Films with (10-10) faces that contain tellurium compared by electron affinity, surface energy and band gap

The table covers 6 films with (10-10) faces that contain tellurium. For each one it lists the electron affinity, surface energy and band gap, as calculated in GPAW 26.7.0 with r2SCAN.

\begin{tabular}{lrrrrr}
\hline
crystal & crystal structure & film & electron affinity (eV) & surface energy (J/m²) & band gap (eV) \\
\hline
HgTe(10-10) & wurtzite & 8.0 Å & 4.122 & 0.120 & 1.0 \\
Pb6Te5Se(10-10) & P-3m1 & 11.7 Å & 4.069 & 0.366 & 0.7 \\
CdTe(10-10) & wurtzite & 7.9 Å & 3.767 & 0.238 & 1.8 \\
Cd3TeSe2(10-10) & P6\_3mc & 3.8 Å & 3.667 & 0.255 & 1.9 \\
ZnTe(10-10) & P6\_3mc & 11.1 Å & 3.601 & 0.375 & 1.8 \\
MgTe(10-10) & P6\_422 & 10.3 Å & 3.481 & 0.426 & 2.4 \\
\hline
\end{tabular}

If we sort the table by surface energy, MgTe(10-10) comes out on top with 0.426 J/m² and HgTe(10-10) at the bottom with 0.120 J/m². Compare electron affinity and surface energy and you find that the larger the electron affinity, the lower the surface energy, in most but not all cases. A counterexample is Pb6Te5Se(10-10), which has a larger electron affinity than CdTe(10-10) (4.069 eV against 3.767 eV) and still a surface energy that is higher (0.366 J/m² against 0.238 J/m²).